The entries in the table are the ionisation energy, surface energy and electron affinity of 10 films that contain lithium, computed with PBE in VASP.

```
crystal          crystal structure    film  ionisation energy (eV)  surface energy (J/m²)  electron affinity (eV)
Li2WGeO6(11-20)                R-3   7.6 Å                    7.31                   1.00                   5.336
LiAg3Br4(010)                 C2/m   6.1 Å                    5.55                   0.23                   4.170
LiGaSe2(11-20)                 R3m   4.1 Å                    6.27                   0.17                   3.687
LiBC(11-20)               P6_3/mmc   6.9 Å                    4.48                   2.76                   3.401
Li3AgBrCl3(100)               I4mm  10.3 Å                    5.89                   0.12                   3.197
LiPN2(110)                   I-42d   9.7 Å                    6.08                   1.84                   3.169
Li3P(11-20)               P6_3/mmc   8.5 Å                    3.94                   0.69                   3.014
Li2AgSb(100)                  Cmcm  12.1 Å                    3.35                   0.38                   2.938
BaLi2Si(100)                  Pmmn   4.7 Å                    2.43                   0.48                   2.276
LiH(110)                 rock salt   9.8 Å                    4.27                   0.72                   1.315
```

The electron affinity ranges from 1.315 eV for LiH(110) to 5.336 eV for Li2WGeO6(11-20). Crystals with a higher ionisation energy tend to have a larger electron affinity as well, although the trend is not without exceptions.

LiPN2(110) and LiAg3Br4(010) show that the rule can fail. The ionisation energy is higher for LiPN2(110) (6.08 eV) than for LiAg3Br4(010) (5.55 eV), whereas the electron affinity is smaller for LiPN2(110) (3.169 eV) than for LiAg3Br4(010) (4.170 eV). Another case of this kind is LiH(110) compared with Li2AgSb(100). Although the ionisation energy of LiH(110) (4.27 eV) is higher than that of Li2AgSb(100) (3.35 eV), the electron affinity of LiH(110) (1.315 eV) is smaller than that of Li2AgSb(100) (2.938 eV).